The table below lists 9 point defects in crystals that contain carbon with their change in volume per atom and distance to the site's neighbours, all calculated with MACE-MPA-0 in MACE.

```
crystal,crystal structure,defect,change in volume (%),mean distance to neighbours (Å)
Ta4NbC4,I4/m,"S-doped, cell of 36 atoms",2.155,2.389
WMo2C3,P-6m2,12.5% Nb,1.089,2.236
HfTaC2,R-3m,7.14% Cl,2.928,2.509
Ti2NbAlC2,P3m1,"Mo-doped, cell of 48 atoms",-0.438,2.228
Nb2AlC,P6_3/mmc,"W-doped, cell of 32 atoms",-0.873,2.148
SnC,P6_3mc,6.25% B,0.284,2.200
Hf2CO,R-3m,14.3% N,-0.580,2.229
Ti8C5,R-3m,5% P,2.125,2.310
Hf5Al2C3,R-3m,"N-doped, cell of 30 atoms",-0.576,2.249
```

Crystals with a larger distance to the site's neighbours mostly have a larger change in volume per atom as well, although this is a tendency rather than a strict rule. Not every pair follows this. Although Hf2CO with 14.3% N has a larger distance to the site's neighbours than SnC with 6.25% B (2.229 Å against 2.200 Å), its change in volume per atom is smaller (−0.580 % against 0.284 %). The 3 crystals that contain aluminium have a mean change in volume per atom of −0.629 %, while the others have a mean of 1.333 %. Although WMo2C3 with 12.5% Nb and N-doped Hf5Al2C3 share nearly the same distance to the site's neighbours, 2.236 Å and 2.249 Å, they differ clearly in change in volume per atom, which is 1.089 % for WMo2C3 with 12.5% Nb and −0.576 % for N-doped Hf5Al2C3.